GPAW calculations with PBEsol supplied the density of states near the Fermi level and net spin moment per atom of the 6 crystals of space group P6/mmm tabulated below. Structural relaxation preceded these calculations and was done with PBE.

```
crystal  DOS within 0.2 eV of the Fermi level (states/eV per atom)  net moment per atom (μB)
LaCo5                                                        1.667                       1.2
LuNi5                                                        1.166                       0.2
MgFeB4                                                       0.464                       0.4
ScFe5                                                        0.901                       1.5
ScNi5                                                        1.019                       0.2
FeSi                                                         0.730                       0.6
```

Of the crystals listed, LaCo5 has the highest density of states near the Fermi level, 1.667 states/eV per atom, and MgFeB4 the lowest, 0.464 states/eV per atom. No clear relation between density of states near the Fermi level and net spin moment per atom appears in this table. Averaged over the 3 crystals that contain iron, the density of states near the Fermi level is 0.698 states/eV per atom, against 1.284 states/eV per atom for the rest.